The following table gives calculated values for 6 films with (101) faces: the work function, surface energy and mean nearest-neighbour distance, obtained with LDA in VASP.

```
crystal     crystal structure    film  work function (eV)  surface energy (J/m²)  mean nearest-neighbour distance (Å)
Hf2Si(101)             I4/mcm   6.0 Å                 3.7                  2.477                                2.658
Ta2Ni(101)             I4/mcm   7.5 Å                 4.6                  3.105                                2.486
Mg2Ni(101)             I4/mcm   7.9 Å                 3.9                  1.223                                2.463
NiCu(101)              P4/mmm  12.0 Å                 5.4                  2.134                                2.420
Fe2B(101)              I4/mcm   7.9 Å                 4.8                  3.540                                2.045
CuO(101)             P4_2/mmc   7.5 Å                 5.7                  0.924                                1.836
```

There is a general trend in the table. When the work function is larger, the mean nearest-neighbour distance is in most cases smaller. An exception can be seen in Ta2Ni(101) and Mg2Ni(101). With a work function of 4.6 eV against 3.9 eV, Ta2Ni(101) has the larger work function, and still its mean nearest-neighbour distance is larger: 2.486 Å against 2.463 Å for Mg2Ni(101). No crystal in the table has a work function above that of CuO(101), which is 5.7 eV, and none has one below that of Hf2Si(101), which is 3.7 eV.